Table of volume per atom, density and formation energy for crystals of space group Pn-3m

Listed are 7 crystals of space group Pn-3m with their volume per atom, density and formation energy, as calculated in SevenNet 0.13.0 with SevenNet-l3i5. The mean atomic mass was derived from the formula alone.

| crystal | volume per atom (Å³) | mean atomic mass (u) | density (g/cm³) | formation energy (eV/atom) |
|---|---|---|---|---|
| Mg3Sb2 | 29.927 | 63.29 | 3.511 | −0.300 |
| Zn3Bi2 | 28.892 | 122.82 | 7.059 | 0.187 |
| Cd3As2 | 27.188 | 97.41 | 5.950 | 0.041 |
| Zn3Sb2 | 25.470 | 87.93 | 5.733 | 0.097 |
| Ag2O | 18.930 | 77.25 | 6.776 | −0.094 |
| Zn3P2 | 18.651 | 51.62 | 4.596 | −0.022 |
| Cu2O | 13.066 | 47.70 | 6.062 | −0.425 |

- At the top of the range in formation energy stood Zn3Bi2 with 0.187 eV/atom, and at the bottom Cu2O with −0.425 eV/atom.
- In most pairs of crystals, the one with the higher mean atomic mass also had the higher formation energy.
- Mg3Sb2 and Zn3P2 did not fit the tendency. Mg3Sb2 had the higher mean atomic mass, 63.29 u against 51.62 u, and still the lower formation energy, −0.300 eV/atom against −0.022 eV/atom.